Table of elastic constant C13 and shear modulus for crystals of space group P4/mmm

The table below gives the elastic constant C13 and shear modulus of 11 crystals of space group P4/mmm, calculated with PET-MAD-S 1.6 in UPET.

\begin{tabular}{lrr}
\hline
crystal & C13 (GPa) & shear modulus (GPa) \\
\hline
ScInN2 & 125.5 & 125.39 \\
TaNb2Mo3 & 99.8 & 67.63 \\
Y2GaInN4 & 87.3 & 110.69 \\
CdHgS2 & 58.0 & 27.25 \\
W3MoS12 & 54.1 & 33.52 \\
Lu6ZnInC2 & 42.1 & 69.04 \\
Ca2SnPCl3 & 17.0 & 20.95 \\
Rb2AgBiCl6 & 11.0 & 8.31 \\
WTeS6 & 10.0 & 18.99 \\
CsKClF & 7.8 & 9.00 \\
K5ICl4 & 5.0 & 8.12 \\
\hline
\end{tabular}

A higher elastic constant C13 usually goes with a higher shear modulus in this table. This is a tendency, and it has exceptions. The tendency does not hold everywhere. Take CdHgS2 and Lu6ZnInC2: CdHgS2 has the higher elastic constant C13, 58.0 GPa against 42.1 GPa, but its shear modulus of 27.25 GPa is lower than the 69.04 GPa of Lu6ZnInC2. It helps to group the crystals. Those that contain indium, 3 in all, have a mean shear modulus of 101.71 GPa, while the others come to 24.22 GPa.